The defect formation energy, maximum shift of a host atom and outward shift of the neighbours of point defects in crystals that contain antimony

The defect formation energy, maximum shift of a host atom and outward shift of the neighbours of 9 point defects in crystals that contain antimony were calculated with MACE-MPA-0+D3(BJ) by means of MACE. The values are reported in the table below.

```
crystal      crystal structure                                                defect  defect formation energy (eV)  max. shift of a host atom (Å)  mean outward shift of neighbours (Å)
Mg6BiSbAs2                  C2            As vacancy (site 1 of 2), cell of 29 atoms                          2.75                          0.428                                 -0.19
GeSb2Te2Se2                  –     Se vacancy (6-fold site), sheet, cell of 27 atoms                          1.44                          0.232                                 -0.16
Al2In2Sb3As                 Pm            Al vacancy (site 1 of 4), cell of 31 atoms                          1.39                          0.392                                 -0.33
Al2GaInSb4                Pmm2  Sb vacancy (next to 2 Al and 2 In), cell of 31 atoms                          1.96                          0.828                                 -0.63
AlIn3SbP3                  R3m                          Sb vacancy, cell of 31 atoms                          0.22                          0.653                                 -0.56
ScSb3Te2Se4                R3m            Sb vacancy (site 2 of 3), cell of 29 atoms                          1.28                          0.276                                 -0.17
Sb2Te2Se                   R3m            Te vacancy (3-fold site), cell of 34 atoms                          1.31                          0.153                                 -0.03
Al2InSb3                  P3m1            Al vacancy (site 2 of 2), cell of 23 atoms                          1.47                          0.277                                 -0.26
BiSbSe3                      –                   Bi vacancy, sheet, cell of 19 atoms                          2.07                          0.348                                 -0.12
```

The maximum shift of a host atom and the outward shift of the neighbours are broadly related in the opposite sense, a larger maximum shift of a host atom usually going with a smaller outward shift of the neighbours. The tendency does not hold for the Bi vacancy in BiSbSe3 and the Sb vacancy in ScSb3Te2Se4. Here the Bi vacancy in BiSbSe3 has the larger maximum shift of a host atom (0.348 Å, against 0.276 Å for the Sb vacancy in ScSb3Te2Se4), but its outward shift of the neighbours, -0.12 Å, is larger than the -0.17 Å found for the Sb vacancy in ScSb3Te2Se4.

Of the crystals listed, 3 contain tellurium. Their mean maximum shift of a host atom is 0.220 Å, against 0.488 Å for the others. At one end of the range lies the Sb vacancy in Al2GaInSb4, with a maximum shift of a host atom of 0.828 Å, and at the other end lies the Te vacancy in Sb2Te2Se, with a maximum shift of a host atom of 0.153 Å.

Energies are given for neutral defects. The pure elements serve as the reservoirs with which atoms are exchanged.